### Computed transverse speed of sound, elastic constant C13 and longitudinal speed of sound for a set of crystals of space group I-4

In the table, 7 crystals of space group I-4 are listed together with their transverse speed of sound, elastic constant C13 and longitudinal speed of sound, obtained from SevenNet-l3i5 calculations performed in SevenNet.

```
crystal     transverse speed of sound (km/s)  C13 (GPa)  longitudinal speed of sound (km/s)
HfGe2SnO8                                2.9      125.4                               6.151
Cd2SiSnP4                                2.4       46.7                               4.555
LiSiBSe4                                 2.1       25.1                               3.749
Si4PbC5                                  4.5      134.4                               7.804
Si4GeC5                                  5.8      146.0                               9.857
Si4SnC5                                  5.4      143.0                               9.170
LiGa2CuSe4                               2.0       36.4                               3.841
```

The lowest elastic constant C13 was calculated for LiSiBSe4, 25.1 GPa, whereas Si4GeC5 reaches the highest elastic constant C13 in the set, 146.0 GPa. For all crystals listed, the sequence by elastic constant C13 matches the sequence by longitudinal speed of sound entry for entry.

Averaged over the 3 crystals that contain carbon, the elastic constant C13 is 141.1 GPa. For the remaining crystals the mean is 58.4 GPa. In Si4GeC5 146.0 GPa, Si4SnC5 143.0 GPa, Si4PbC5 134.4 GPa, where one element is exchanged for successive members of the same group, the elastic constant C13 drops from each compound to the next.